The table lists the density and volume per atom of 16 crystals of two elements, calculated with MACE-MPA-0+D3(BJ) in MACE. The mean atomic mass is not a result of the calculations but follows from the formula.

| crystal | structure | mean atomic mass (u) | density (g/cm³) | volume per atom (Å³) |
|---|---|---|---|---|
| AuI | wurtzite | 161.9 | 8.2 | 33.0 |
| TeI2 | rutile | 127.1 | 4.5 | 47.4 |
| AsSe | P-3m1 | 76.9 | 5.7 | 22.6 |
| CdS | P6_3mc | 72.2 | 4.7 | 25.3 |
| ZnSe | zinc blende | 72.2 | 5.2 | 22.8 |
| LiI | wurtzite | 66.9 | 3.6 | 30.9 |
| SiSe2 | CdI2 type | 62.0 | 5.0 | 20.7 |
| SrCl2 | fluorite | 52.8 | 3.1 | 28.1 |
| ZrCl4 | P2/c | 46.6 | 2.7 | 28.4 |
| TiS5 | Cmcm | 34.7 | 2.8 | 20.5 |
| TiO2 | P6_222 | 26.6 | 2.2 | 20.0 |
| MgO | wurtzite | 20.2 | 2.8 | 11.8 |
| SiO2 | Cmce | 20.0 | 1.9 | 17.4 |
| SiO2 | P6_322 | 20.0 | 2.1 | 15.7 |
| SiO2 | fluorite | 20.0 | 4.2 | 7.8 |
| BeO | wurtzite | 12.5 | 3.0 | 6.9 |

In most pairs of crystals, the one with the higher mean atomic mass also has the larger volume per atom. AsSe breaks the pattern relative to ZrCl4. Its mean atomic mass is higher (76.9 u against 46.6 u), and still its volume per atom is smaller (22.6 Å³ against 28.4 Å³). Of all entries, TeI2 reaches the largest volume per atom (47.4 Å³), while BeO stays at the smallest (6.9 Å³).